# Films that contain germanium: electron affinity, minimum direct gap, surface energy and mean nearest-neighbour distance

Using PBE as implemented in GPAW 26.7.0, we obtain the electron affinity, minimum direct gap, surface energy and mean nearest-neighbour distance of 12 films that contain germanium, shown in the table.

```
crystal	crystal structure	film	electron affinity (eV)	minimum direct gap (eV)	surface energy (J/m²)	mean nearest-neighbour distance (Å)
SrCaGe(001)	Pnma	18.4 Å	2.379	0.169	0.61	3.10
Mg2Ge(111)	antifluorite	11.1 Å	2.789	0.726	0.56	2.74
GeSn2Te2Se(11-20)	P3m1	8.7 Å	3.995	0.801	0.19	2.80
Ge5C(100)	Imm2	3.8 Å	4.037	0.905	0.63	2.09
Ge4SnTe4S(010)	Cm	6.3 Å	4.240	0.666	0.29	2.65
Si3Ge5C2(010)	Cm	3.7 Å	4.303	0.753	0.63	2.07
MgGeO3(001)	C2/m	11.8 Å	4.490	2.540	0.85	1.89
ZnGeP2(110)	I-42d	7.8 Å	4.620	1.087	0.73	2.32
Ag2GeS3(010)	Cmc2_1	10.6 Å	4.690	0.938	0.20	2.31
Ge2SiN4(010)	P2_1/m	7.6 Å	5.052	0.833	2.13	1.76
GeO2(0001)	P3_121	13.4 Å	5.083	3.434	0.48	1.77
Ge2N2O(110)	Imm2	11.8 Å	5.117	1.886	1.49	1.80
```

Ge2N2O(110) has the largest electron affinity in the table (5.117 eV), and SrCaGe(001) has the smallest electron affinity (2.379 eV). The mean nearest-neighbour distance and the electron affinity run in opposite directions, with a larger mean nearest-neighbour distance generally going with a smaller electron affinity. The tendency does not hold for ZnGeP2(110) and Ge5C(100). With a mean nearest-neighbour distance of 2.32 Å, ZnGeP2(110) exceeds Ge5C(100) (2.09 Å) in this respect, but its electron affinity of 4.620 eV is larger than that of Ge5C(100), which is 4.037 eV. Crystals that contain oxygen, 3 in number, reach a mean electron affinity of 4.897 eV, while the others reach 4.012 eV.